r2SCAN calculations in VASP 6.6.1 gave the shear modulus, bulk modulus and band gap listed here for 6 crystals that contain calcium.

| crystal | structure | shear modulus (GPa) | bulk modulus (GPa) | band gap (eV) |
|---|---|---|---|---|
| CaCd3 | Cu3Au type | 16.7 | 41.42 | 0.000 |
| CaHg | CsCl type | 23.7 | 42.16 | 0.000 |
| Ca3GeN | Pm-3m | 41.1 | 60.73 | 0.000 |
| CaCd2P2 | P-3m1 | 37.4 | 61.43 | 1.333 |
| CaCN2 | R-3m | 20.0 | 76.54 | 3.992 |
| CaPbF4 | P4/mmm | 32.9 | 82.95 | 4.836 |

In most cases, a crystal with a higher bulk modulus also has a larger band gap.